Computed density, volume per atom and band gap for crystals of space group Imm2

Using tblite 0.8.0, the density, volume per atom and band gap of 15 crystals of space group Imm2 were calculated with GFN1-xTB. The results are tabulated below. Values of mean atomic mass are taken from the formula and were not calculated.

```
crystal    density (g/cm³)  mean atomic mass (u)  volume per atom (Å³)  band gap (eV)
AlB7P8               2.205                  21.9                  16.5          0.000
Si8GeC               2.624                  30.9                  19.6          0.181
B7SbN8               3.069                  19.3                  10.5          0.000
TiSi4C5              3.233                  22.0                  11.3          0.923
B3PN2                3.250                  15.2                   7.8          3.205
Si3Ge2C              3.668                  40.3                  18.2          0.000
B3AsP2               3.799                  28.2                  12.3          1.775
B3AsN2               4.564                  22.6                   8.2          3.027
GeC3                 5.130                  27.2                   8.8          0.827
Mo3SnSe8             7.062                  86.5                  20.3          0.000
NbMo3Se8             7.287                  84.4                  19.2          0.000
NbW3S8               7.382                  75.1                  16.9          0.000
ZrW3Se2S6            7.457                  82.8                  18.4          0.000
TiW3Se2S6            7.579                  79.1                  17.3          0.000
W3MoSe2S6            7.858                  83.1                  17.6          1.152
```

Where the mean atomic mass is higher, the density is usually higher too. Not all crystals follow this pattern. For Mo3SnSe8, the mean atomic mass is 86.5 u and thus higher than the 79.1 u of TiW3Se2S6, while the density of Mo3SnSe8 (7.062 g/cm³) is lower than that of TiW3Se2S6 (7.579 g/cm³). Density is mean atomic mass divided by volume per atom. For Mo3SnSe8, the volume per atom is 20.3 Å³, against 17.3 Å³ for TiW3Se2S6, and this difference outweighs the heavier atoms of Mo3SnSe8. Mo3SnSe8 is therefore the less dense. The mean density is 7.449 g/cm³ for the 5 crystals that contain selenium and 3.892 g/cm³ for all others.